**Crystals that contain molybdenum and their density of states near the Fermi level, Poisson's ratio, c-axis thermal expansion coefficient at 300 K and product of resistivity and mean free path**

The density of states near the Fermi level, Poisson's ratio, c-axis thermal expansion coefficient at 300 K and product of resistivity and mean free path given here for 12 crystals that contain molybdenum are calculated values, obtained with PBEsol in VASP.

```
crystal  structure  DOS within 0.2 eV of the Fermi level (states/eV per atom)  Poisson's ratio  c-axis thermal expansion coefficient at 300 K (×10⁻⁶/K)  resistivity × mean free path (×10⁻¹⁶ Ω m²)
WMo2        I4/mmm                                                       0.56            0.300                                                     4.83                                         6.7
TaNbMo2     P4/mmm                                                       0.59            0.334                                                     5.29                                         6.6
TaMo3       P4/mmm                                                       0.49            0.308                                                     5.58                                         7.2
RuMo       WC type                                                       0.90            0.313                                                     5.57                                         5.9
Ta2MoN3      P-6m2                                                       0.38            0.262                                                     6.71                                        12.2
TaMo2       I4/mmm                                                       0.43            0.306                                                     5.01                                         8.7
WMoSi4      P4/mmm                                                       0.09            0.168                                                     7.17                                        49.9
TaMoC2       P-3m1                                                       0.56            0.247                                                     1.61                                         8.9
MoP        WC type                                                       0.39            0.246                                                     4.96                                        11.0
WMoC2        P-3m1                                                       0.33            0.238                                                     2.67                                        13.6
TiMo2       I4/mmm                                                       0.76            0.306                                                     4.29                                         7.4
TaW2Mo      P4/mmm                                                       0.38            0.306                                                     4.70                                         9.9
```

Among the crystals listed, WMoSi4 has the largest c-axis thermal expansion coefficient at 300 K, at 7.17 ×10⁻⁶/K, and TaMoC2 the smallest, at 1.61 ×10⁻⁶/K. No clear relation between the density of states near the Fermi level and the c-axis thermal expansion coefficient at 300 K is apparent in this table.